**Sheets that contain sulfur: electron affinity and ionisation energy**

Listed below are 7 sheets that contain sulfur. Their electron affinity and ionisation energy were calculated in GPAW 26.7.0 with RPBE. Prior structure relaxation: PBE+D3(BJ).

| crystal | form | electron affinity (eV) | ionisation energy (eV) |
|---|---|---|---|
| WTeS | single layer | 3.15 | 4.6 |
| MoS2 | single layer | 4.09 | 5.9 |
| WSeS | 2 layers | 4.15 | 5.5 |
| InS | turned 180°, S over a hollow | 4.59 | 6.0 |
| HfSeS | 2 layers | 4.92 | 5.6 |
| ZrS2 | single layer | 5.27 | 6.3 |
| Zr2Hf3S10 | 2 layers | 5.27 | 6.3 |

Crystals with a higher ionisation energy mostly have a larger electron affinity. Against the trend, MoS2 has a higher ionisation energy than WSeS, 5.9 eV against 5.5 eV, while its electron affinity of 4.09 eV is smaller than the 4.15 eV of WSeS.